**Data set on crystals of space group I-42m, with elastic constant C33, lattice parameter c and formation energy**

The values below were calculated, not measured. They cover elastic constant C33, lattice parameter c and formation energy for 11 crystals of space group I-42m and were obtained with HSE06 in VASP 6.6.1.

| crystal | C33 (GPa) | c (Å) | formation energy (eV/atom) |
|---|---|---|---|
| Al4CN2O | 296 | 8.953 | -1.4334 |
| Al4CSN2 | 225 | 9.165 | -0.9663 |
| Al4SeCN2 | 202 | 9.191 | -0.8309 |
| AlCd2AgS4 | 75 | 11.039 | -0.8224 |
| Ga2CdSiAs4 | 105 | 11.201 | -0.3297 |
| Mg2AlAgSe4 | 64 | 11.361 | -1.1016 |
| AlCd2AgSe4 | 65 | 11.612 | -0.7684 |
| Mg2InAgSe4 | 60 | 11.799 | -0.9865 |
| Ca2InAgSe4 | 45 | 12.379 | -1.2279 |
| AlAgHg2Te4 | 55 | 12.617 | -0.3886 |
| AlCd2AgTe4 | 55 | 12.617 | -0.5427 |

The highest elastic constant C33 was found for Al4CN2O, at 296 GPa. The lowest elastic constant C33 was that of Ca2InAgSe4, at 45 GPa. In most pairs of crystals, the one with the larger lattice parameter c had the lower elastic constant C33. Against this tendency, AlAgHg2Te4 had a larger lattice parameter c than Ca2InAgSe4 (12.617 Å and 12.379 Å) but a higher elastic constant C33 (55 GPa and 45 GPa). Of the crystals listed, 3 contain carbon. Their mean elastic constant C33 was 241 GPa, that of the others 66 GPa.